Below are the Poisson's ratio, density, longitudinal speed of sound and elastic constant C12 for 8 elemental crystals, calculated with GFN1-xTB as implemented in tblite 0.8.0.

| crystal | structure | Poisson's ratio | density (g/cm³) | longitudinal speed of sound (km/s) | C12 (GPa) |
|---|---|---|---|---|---|
| Ag | fcc | 0.4023 | 9.475 | 3.91 | 103 |
| Ir | fcc | 0.2801 | 20.941 | 4.14 | 142 |
| W | bcc | 0.2860 | 17.863 | 5.15 | 213 |
| Ru | hcp | 0.2236 | 11.941 | 5.87 | 115 |
| Ti | hcp | 0.3374 | 4.344 | 7.24 | 119 |
| Ti | fcc | 0.3236 | 4.327 | 7.33 | 119 |
| C | I4/mmm | 0.1624 | 3.405 | 17.70 | 231 |
| C | diamond | 0.1367 | 3.583 | 18.36 | 261 |

On the whole, a higher elastic constant C12 goes along with a lower Poisson's ratio in this set. One pair that goes against the trend is W and Ru. The elastic constant C12 is 213 GPa for W and 115 GPa for Ru, while the Poisson's ratio is 0.2860 and 0.2236, so the Poisson's ratio of W is higher despite its higher elastic constant C12. Ag has the highest Poisson's ratio in the table at 0.4023, while C (diamond) has the lowest at 0.1367.